This page collects the elastic constant C44, Debye temperature and lattice parameter a of 8 crystals of space group F-43m, as calculated with rigid-ion Morse in LAMMPS 22 Jul 2025.

```
crystal     C44 (GPa)  elastic Debye temperature (K)  a (Å)
SiGeO4          62.67                         518.30  7.678
MgAl4CoO8      122.24                         712.03  8.068
MgSc4ZnO8       83.64                         625.04  8.741
Mg4SiSnO8       73.46                         566.63  8.449
BaSrTiSnO6     109.38                         537.40  8.058
Zn4SiSnO8       81.91                         446.37  8.371
TiZn4SiO8      109.08                         603.59  8.236
TiNi4SiO8      105.62                         635.21  8.258
```

Of all the entries, MgSc4ZnO8 comes out with the largest lattice parameter a (8.741 Å) and SiGeO4 with the smallest lattice parameter a (7.678 Å). Set against each other, the lattice parameter a and the elastic constant C44 of these crystals show no clear connection. Averaged over the 3 entries that contain zinc, the lattice parameter a comes to 8.449 Å, against 8.102 Å for the remaining crystals.